## Calculated lattice parameter a, Fermi velocity, density and formation energy for crystals of space group P3m1

The table below gives the lattice parameter a, Fermi velocity, density and formation energy of 8 crystals of space group P3m1, calculated with r2SCAN+D3(BJ)-ATM in the unnamed plane-wave code.

```
crystal   a (Å)  mean Fermi velocity (×10⁵ m/s)  density (g/cm³)  formation energy (eV/atom)
PtTeSe   3.9055                           4.930             9.75                       -0.43
InAgTeO  3.7247                           4.493             6.81                       -0.46
HfWCN    2.9806                           3.642            14.50                       -0.72
HfMoCN   2.9846                           3.594            11.25                       -0.72
HfTiCN   3.0580                           3.581             9.27                       -0.93
InCuO2   3.4469                           1.986             6.40                       -1.00
GaCuO2   3.1623                           1.394             5.81                       -1.17
YAgTeO   4.0648                           2.571             6.16                       -1.51
```

On the whole, Fermi velocity and formation energy move in the same direction here. Crystals with a higher Fermi velocity mostly show a higher formation energy. The tendency does not hold everywhere. Take YAgTeO and InCuO2: YAgTeO has the higher Fermi velocity, 2.571 ×10⁵ m/s against 1.986 ×10⁵ m/s, but its formation energy of -1.51 eV/atom is lower than the -1.00 eV/atom of InCuO2. The highest Fermi velocity in the table belongs to PtTeSe, at 4.930 ×10⁵ m/s, and the lowest to GaCuO2, at 1.394 ×10⁵ m/s.